# Table of minimum direct gap, electron affinity and mean nearest-neighbour distance for films with (0001) faces

The table below lists the minimum direct gap, electron affinity and mean nearest-neighbour distance of 8 films with (0001) faces, all calculated with PBEsol in SIESTA.

```
crystal	crystal structure	film	minimum direct gap (eV)	electron affinity (eV)	mean nearest-neighbour distance (Å)
Li2AgP(0001)	P6_3/mmc	3.8 Å	0.18	1.506	2.53
CaMg2Bi2(0001)	P-3m1	15.2 Å	0.56	2.832	2.97
In2O3(0001)	R-3c	7.4 Å	1.72	5.521	2.09
GeO2(0001)	P3_121	5.7 Å	1.88	6.154	1.73
Si3N4(0001)	P6_3/m	5.9 Å	2.19	3.988	1.68
Lu2O3(0001)	P-3m1	16.9 Å	3.68	2.776	2.22
LaCl3(0001)	P6_3/m	8.8 Å	3.86	2.991	2.80
La2O3(0001)	P-3m1	12.1 Å	4.06	1.460	2.42
```

The minimum direct gap ranges from 0.18 eV for Li2AgP(0001) to 4.06 eV for La2O3(0001). Knowing the minimum direct gap of a crystal in this set says little about its electron affinity.